The table gives change in volume per atom, distance to the site's neighbours and substitution energy of 9 chlorine-doped crystals. These are calculated values, obtained with rev-vdW-DF2 in CP2K.

| crystal | crystal structure | defect | change in volume (%) | mean distance to neighbours (Å) | substitution energy (eV) |
|---|---|---|---|---|---|
| TaWSe2S2 | P3m1 | Cl-doped, cell of 24 atoms | -1.39 | 2.514 | 0.9 |
| RuBr3 | P6_3/mcm | Cl-doped, cell of 24 atoms | -0.71 | 2.387 | -0.2 |
| TaMoSe2S2 | P-6m2 | Cl-doped, −3% biaxial strain in the (0001) plane, cell of 24 atoms | -0.64 | 2.505 | 1.0 |
| Hf2TeSe3 | P3m1 | Cl-doped, cell of 24 atoms | -0.61 | 2.761 | -0.8 |
| Sn3PbTe4 | Cmmm | Cl-doped, cell of 32 atoms | -0.30 | 3.252 | -0.5 |
| PtTeS | P-3m1 | Cl-doped, cell of 24 atoms | 0.05 | 2.620 | -0.4 |
| ZrHfS4 | P2/m | Cl-doped, +2% biaxial strain in the (100) plane, cell of 24 atoms | 0.38 | 2.734 | -0.2 |
| Pb3SeS2 | I4/mmm | Cl-doped, cell of 30 atoms | 1.12 | 3.191 | -0.3 |
| TaSn2Se4S2 | P3m1 | Cl-doped, cell of 36 atoms | 1.21 | 2.833 | -0.6 |

The change in volume per atom of Cl-doped TaSn2Se4S2 is the largest in the set (1.21 %). The change in volume per atom of Cl-doped TaWSe2S2 is the smallest (-1.39 %). The trend is positive. Crystals whose distance to the site's neighbours is larger usually show a larger change in volume per atom. An exception: Cl-doped Hf2TeSe3 has a larger distance to the site's neighbours than Cl-doped PtTeS (2.761 Å, 2.620 Å), but a smaller change in volume per atom (-0.61 %, 0.05 %). All defects are neutral. Energies refer to exchange of atoms with the pure elements.